## Comparing densities in crystals that contain boron

The table below collects the densities for 12 crystals that contain boron, computed with PBEsol in VASP 6.6.1. One column doesn't come from the calculations at all. The mean atomic mass follows directly from each formula.

```
crystal,structure,density (g/cm³),mean atomic mass (u)
Li2Pt3B,P4_332,13.138,101.7
HfTaB4,Pmmm,11.914,67.1
AgPbB,P6_3/mmc,9.573,108.6
Ni2B,antifluorite,7.676,42.7
BaLaCuBO5,P4bm,6.265,47.8
InB5As6,Pm,5.460,51.5
AlGa2BN4,Pm,5.007,29.2
Al3GaB2Sb6,P31m,4.993,75.2
Al2B3As5,R3m,4.460,46.1
B4AsPN2,Pm,4.004,22.1
YScB2S6,R-3,2.879,34.8
LiBO2,P2_1/c,2.232,12.4
```

If we look down the density column, Li2Pt3B has the highest density, 13.138 g/cm³, while LiBO2 has the lowest density, 2.232 g/cm³. Most of the time, the crystal with the higher density is also the one with the higher mean atomic mass.

Take Ni2B and Al3GaB2Sb6, though. The density of Ni2B is higher, 7.676 g/cm³ to 4.993 g/cm³, but its mean atomic mass, at 42.7 u, is lower than the 75.2 u of Al3GaB2Sb6. Because density is mean atomic mass over volume per atom, heavier atoms can be offset by more space. That is what happens for Al3GaB2Sb6: its volume per atom is 25.0 Å³, against 9.2 Å³ for Ni2B, so it is the less dense of the two. Now AlGa2BN4 and Al3GaB2Sb6 are almost equal in density, 5.007 g/cm³ and 4.993 g/cm³, yet their mean atomic mass differs clearly, 29.2 u against 75.2 u.